Calculated surface energy, band gap and maximum atomic spin moment for films that contain oxygen

The table lists surface energy, band gap and maximum atomic spin moment for 8 films that contain oxygen. All values were calculated with PBEsol in VASP.

| crystal | crystal structure | film | surface energy (J/m²) | band gap (eV) | max. spin moment of an atom (μB) |
|---|---|---|---|---|---|
| Gd2O3(0001) | P-3m1 | 17.5 Å | 0.864 | 3.0 | 6.78 |
| CeRuPO(100) | P4/nmm | 4.0 Å | 1.630 | 0.0 | 0.32 |
| MnSeO3(100) | Pnma | 12.0 Å | 0.481 | 0.7 | 4.47 |
| Fe2CoO3(001) | I4/mmm | 6.3 Å | 0.729 | 0.0 | 3.63 |
| CoO(001) | rock salt | 6.2 Å | 0.723 | 0.0 | 2.53 |
| LiNiO2(100) | C2/m | 7.1 Å | 1.216 | 0.0 | 0.65 |
| Ca2Ti2MnO8(110) | C2/m | 10.4 Å | 0.954 | 1.8 | 2.68 |
| La2CoCuO6(11-20) | R-3 | 10.9 Å | 1.032 | 0.0 | 1.56 |

For surface energy, CeRuPO(100) leads with 1.630 J/m². MnSeO3(100) comes last with 0.481 J/m². Sorting by maximum atomic spin moment roughly reverses the order by surface energy. The crystals with a larger maximum atomic spin moment mostly show a lower surface energy. Not every pair fits. For Gd2O3(0001), the maximum atomic spin moment is 6.78 μB, larger than the 2.53 μB of CoO(001). Its surface energy of 0.864 J/m² is higher than the 0.723 J/m² of CoO(001).